This table covers 10 crystals of three elements. The columns give minimum direct gaps, calculated with r2SCAN+D3(BJ) using GPAW. The geometries used here were relaxed with PBE first. The mean atomic mass comes directly from the formula, not from the calculations.

| crystal | structure | minimum direct gap (eV) | mean atomic mass (u) |
|---|---|---|---|
| Cs2IF | R-3m | 4.13 | 103 |
| ZnIn2Se4 | spinel | 0.65 | 87 |
| NaSbF4 | R-3m | 4.06 | 37 |
| CuInS2 | I-42d | 0.24 | 61 |
| CsPbCl3 | cubic perovskite | 2.53 | 89 |
| Cs2PbCl6 | Fm-3m | 1.72 | 76 |
| ZnSeO4 | Cmcm | 2.83 | 35 |
| CsPbF3 | Amm2 | 3.48 | 79 |
| SrMgS2 | R-3m | 3.78 | 44 |
| AgBiO2 | Pmc2_1 | 1.23 | 87 |

No clear pattern links the minimum direct gap to the mean atomic mass in this set. Consider Cs2IF and NaSbF4. Their minimum direct gap is almost equal, at 4.13 eV and 4.06 eV. Their mean atomic mass is not, at 103 u and 37 u.

The 3 crystals that contain fluorine have a mean minimum direct gap of 3.89 eV. The others average 1.85 eV. For the minimum direct gap, CuInS2 marks the low end of the table and Cs2IF the high end.